Net spin moment per atom and density of states near the Fermi level for a set of films that contain manganese

This table holds calculated values of the net spin moment per atom and density of states near the Fermi level for 6 films that contain manganese, obtained with LDA in SIESTA 5.4.2. The calculations start from crystal structures relaxed with PBEsol.

| crystal | crystal structure | film | net moment per atom (μB) | DOS within 0.2 eV of the Fermi level (states/eV per atom) |
|---|---|---|---|---|
| TaMn2Al(110) | Heusler | 8.4 Å | 0.68 | 1.003 |
| MnAlGe(001) | P4/nmm | 11.7 Å | 0.66 | 0.715 |
| Mn2AlW(110) | Heusler | 6.2 Å | 0.58 | 0.952 |
| MnPdTe2(10-10) | P-3m1 | 3.6 Å | 0.97 | 0.656 |
| CsMn2P2(101) | I4/mmm | 7.3 Å | 0.96 | 0.529 |
| Mn2Ga5(100) | P4/mbm | 13.0 Å | 0.64 | 0.479 |

The net spin moment per atom is largest for MnPdTe2(10-10), at 0.97 μB, and smallest for Mn2AlW(110), at 0.58 μB. Across the table, the net spin moment per atom gives no clear indication of the density of states near the Fermi level.